### Computed surface energy and mean nearest-neighbour distance for a set of films that contain oxygen

This table gives surface energy and mean nearest-neighbour distance for 10 films that contain oxygen. The values are not measured. They were calculated with SevenNet-l3i5, using SevenNet.

| crystal | crystal structure | film | surface energy (J/m²) | mean nearest-neighbour distance (Å) |
|---|---|---|---|---|
| HfGeO4(001) | I4_1/a | 7.9 Å | 0.893 | 1.8485 |
| TiGeO4(001) | P-42_1m | 5.9 Å | 0.765 | 1.8104 |
| RhO2(001) | rutile | 7.7 Å | 1.615 | 1.9000 |
| MgZr2O5(001) | Cmcm | 5.2 Å | 1.439 | 1.9618 |
| Cs2O(11-20) | R-3m | 12.4 Å | 0.221 | 2.7173 |
| MgO(110) | rock salt | 13.4 Å | 2.061 | 2.0806 |
| CoPtSeO(11-20) | R3m | 4.7 Å | 0.350 | 2.0401 |
| MgTi2O5(001) | Cmcm | 15.0 Å | 1.048 | 1.8713 |
| MgZn3O4(11-20) | P3m1 | 6.5 Å | 0.986 | 1.9305 |
| MgSiO3(100) | C2/m | 12.3 Å | 0.142 | 1.7195 |

The highest surface energy in the table belongs to MgO(110) (2.061 J/m²), and the lowest to MgSiO3(100) (0.142 J/m²). There is no clear trend linking the surface energy to the mean nearest-neighbour distance in this set of crystals.